For 7 crystals that contain titanium, the shear modulus, minimum optical phonon frequency, Poisson's ratio and maximum zone-centre phonon frequency without LO shift given below were calculated with PBEsol using the unnamed plane-wave code.

```
crystal    structure  shear modulus (GPa)  min. optical phonon at Γ (cm⁻¹)  Poisson's ratio  max. phonon at Γ, no LO shift (cm⁻¹)
TiCu3          Fm-3m                   45                            157.9             0.37                                   274
TiO2            C2/m                   64                            120.0             0.35                                   836
TiPd7          Fm-3m                   73                             41.7             0.34                                   243
Ti2VPt       Heusler                   70                            194.5             0.33                                   261
Zr2TiN      P6_3/mmc                   70                             49.8             0.29                                   500
Hf2TiNbN4      I-4m2                  168                            141.2             0.26                                   574
Ti4Al3        P6/mmm                   98                            162.4             0.18                                   500
```

- The Poisson's ratio ranges from 0.18 for Ti4Al3 to 0.37 for TiCu3.
- Crystals with a higher shear modulus mostly have a lower Poisson's ratio.
- The tendency does not hold for TiPd7 and Zr2TiN. Although TiPd7 has the higher shear modulus, 73 GPa compared with 70 GPa, its Poisson's ratio of 0.34 is higher than the 0.29 of Zr2TiN.